Distance to the site's neighbours and maximum gap near the Fermi level across point defects in crystals that contain silicon

We calculated the distance to the site's neighbours and maximum gap near the Fermi level of 10 point defects in crystals that contain silicon. The method was PBEsol, and the runs were done in VASP 6.6.1.

```
crystal    crystal structure                      defect  mean distance to neighbours (Å)  max. gap near the Fermi level (eV)
Si3N4                  I-43d   B-doped, cell of 28 atoms                             1.60                                3.53
Si2N2O                Cmc2_1  As-doped, cell of 30 atoms                             2.29                                2.91
Na2SiO3               Cmc2_1                    12.5% Zn                             2.38                                2.83
Si2GeSnO8               Immm  Ta-doped, cell of 48 atoms                             1.99                                2.38
SiC                 wurtzite   N-doped, cell of 36 atoms                             1.91                                2.24
ScInSi2O7                 C2                     14.3% N                             1.68                                2.04
ZnSiAsP                   Cc  Al-doped, cell of 32 atoms                             2.39                                1.05
SiSnC2                 P-4m2                       25% N                             2.05                                0.68
BaSi2                   Pnma  Pd-doped, cell of 24 atoms                             2.53                                0.34
Ge2SiN4                  R3m  Cr-doped, cell of 28 atoms                             1.86                                0.29
```

Pd-doped BaSi2 has the largest distance to the site's neighbours here, 2.53 Å. B-doped Si3N4 has the smallest, 1.60 Å. Put the distance to the site's neighbours next to the maximum gap near the Fermi level. No clear pattern shows up in this set. Compare Na2SiO3 with 12.5% Zn and Al-doped ZnSiAsP. Their distance to the site's neighbours is nearly the same, 2.38 Å and 2.39 Å. Their maximum gap near the Fermi level is clearly different, 2.83 eV and 1.05 eV.